Calculated density of states near the Fermi level and work function for 7 films that contain phosphorus (LDA, SIESTA 5.4.2).

```
crystal          crystal structure                    film  DOS within 0.2 eV of the Fermi level (states/eV per atom)  work function (eV)
BaNiAgP2(100)                I-4m2                   8.2 Å                                                      0.559               3.677
LiZrSiP(100)                P4/nmm                   5.3 Å                                                      0.708               4.014
Mn3P2Te(100)                     –  8 Å, Te at the surface                                                      0.822               4.474
Nb2AsP(010)                   Imm2                   6.8 Å                                                      0.639               4.635
Ta2NbPN2(10-10)                  –   9 Å, P at the surface                                                      0.498               4.927
WP(100)                       Pnma                  11.4 Å                                                      0.463               4.977
MnP(100)                         –   8 Å, P at the surface                                                      1.014               4.988
```

The largest work function in the table is that of MnP(100) (4.988 eV), the smallest that of BaNiAgP2(100) (3.677 eV). No clear trend links the work function to the density of states near the Fermi level here.